## Density of states near the Fermi level and substitution energy of chlorine-doped crystals that contain sulfur, calculated

The table below lists density of states near the Fermi level and substitution energy for 14 chlorine-doped crystals that contain sulfur. All values were calculated with PBE+D3(BJ) in GPAW.

```json
[
  {"crystal": "ReSnS4", "crystal structure": "P-6m2", "defect": "Cl-doped, cell of 24 atoms", "DOS within 0.4 eV of the Fermi level (states/eV per atom)": 0.465, "substitution energy (eV)": 1.214},
  {"crystal": "NbVW2S8", "crystal structure": "Pmm2", "defect": "Cl-doped, cell of 24 atoms", "DOS within 0.4 eV of the Fermi level (states/eV per atom)": 0.377, "substitution energy (eV)": 0.816},
  {"crystal": "NbWS4", "crystal structure": "P-6m2", "defect": "Cl-doped, cell of 24 atoms", "DOS within 0.4 eV of the Fermi level (states/eV per atom)": 0.379, "substitution energy (eV)": 0.812},
  {"crystal": "TaPtSeS3", "crystal structure": "P3m1", "defect": "Cl-doped, cell of 24 atoms", "DOS within 0.4 eV of the Fermi level (states/eV per atom)": 0.413, "substitution energy (eV)": 0.711},
  {"crystal": "PtSeS", "crystal structure": "P3m1", "defect": "Cl-doped, cell of 27 atoms", "DOS within 0.4 eV of the Fermi level (states/eV per atom)": 0.260, "substitution energy (eV)": 0.562},
  {"crystal": "Pt2TeSeS2", "crystal structure": "P3m1", "defect": "Cl-doped, cell of 24 atoms", "DOS within 0.4 eV of the Fermi level (states/eV per atom)": 0.344, "substitution energy (eV)": 0.438},
  {"crystal": "TaMoSe2S2", "crystal structure": "R3m", "defect": "Cl-doped, cell of 24 atoms", "DOS within 0.4 eV of the Fermi level (states/eV per atom)": 0.444, "substitution energy (eV)": 0.315},
  {"crystal": "Pt2TeS3", "crystal structure": "P3m1", "defect": "Cl-doped, cell of 24 atoms", "DOS within 0.4 eV of the Fermi level (states/eV per atom)": 0.288, "substitution energy (eV)": 0.147},
  {"crystal": "Hf2Te2SeS", "crystal structure": "P3m1", "defect": "Cl-doped, cell of 24 atoms", "DOS within 0.4 eV of the Fermi level (states/eV per atom)": 0.452, "substitution energy (eV)": -0.103},
  {"crystal": "HfTeS", "crystal structure": "P-6m2", "defect": "Cl-doped, cell of 24 atoms", "DOS within 0.4 eV of the Fermi level (states/eV per atom)": 0.590, "substitution energy (eV)": -0.405},
  {"crystal": "TaWSe3S", "crystal structure": "P3m1", "defect": "Cl-doped, cell of 24 atoms", "DOS within 0.4 eV of the Fermi level (states/eV per atom)": 0.274, "substitution energy (eV)": -0.410},
  {"crystal": "TiMoSe2S2", "crystal structure": "P-6m2", "defect": "Cl-doped, cell of 24 atoms", "DOS within 0.4 eV of the Fermi level (states/eV per atom)": 0.439, "substitution energy (eV)": -0.680},
  {"crystal": "NbMoS4", "crystal structure": "P-6m2", "defect": "Cl-doped, cell of 24 atoms", "DOS within 0.4 eV of the Fermi level (states/eV per atom)": 0.280, "substitution energy (eV)": -0.742},
  {"crystal": "Sn2Te2SeS", "crystal structure": "P3m1", "defect": "Cl-doped, cell of 24 atoms", "DOS within 0.4 eV of the Fermi level (states/eV per atom)": 0.340, "substitution energy (eV)": -1.345}
]
```

The substitution energy ranges from -1.345 eV for Cl-doped Sn2Te2SeS to 1.214 eV for Cl-doped ReSnS4. In this table the substitution energy and the density of states near the Fermi level show no clear relation. Compare Cl-doped HfTeS and Cl-doped TaWSe3S. Substitution energy: -0.405 eV and -0.410 eV, almost equal. Density of states near the Fermi level: 0.590 states/eV per atom and 0.274 states/eV per atom, clearly apart. All defects are neutral. Energies refer to exchange of atoms with the pure elements.